**Calculated maximum atomic spin moments of crystals that contain cobalt**

Calculated values of maximum atomic spin moments follow for 12 crystals that contain cobalt. Method: WC. Program: FLEUR MaX-R8.1. The structures had been relaxed beforehand with r2SCAN. Unlike the other columns, mean atomic mass follows from the formula alone.

| crystal | structure | mean atomic mass (u) | max. spin moment of an atom (μB) |
|---|---|---|---|
| Mn2AlCo | F-43m | 48.9 | 2.84 |
| AlFeCo2 | Heusler | 50.2 | 2.73 |
| VCo2Ni | R-3m | 56.9 | 0.38 |
| GaFeCo2 | Heusler | 60.9 | 2.75 |
| CoCu | NiAs type | 61.2 | 1.61 |
| Co5Pd | P-3m1 | 66.8 | 1.79 |
| Co2NiRhRu | Cm | 76.1 | 1.42 |
| Co3RhRu | Cm | 76.2 | 1.41 |
| Nb2Co3Ru | P6_3/mmc | 77.3 | 0.46 |
| Co6WMo | P-6m2 | 79.2 | 0.37 |
| In4Co7Au | P2/m | 89.1 | 1.94 |
| MnCo2Pb | Heusler | 95.0 | 3.26 |

At the top of the range in maximum atomic spin moment stands MnCo2Pb, with 3.26 μB. At the bottom stands Co6WMo, with 0.37 μB. In this set, the mean atomic mass does not follow the maximum atomic spin moment in any clear way.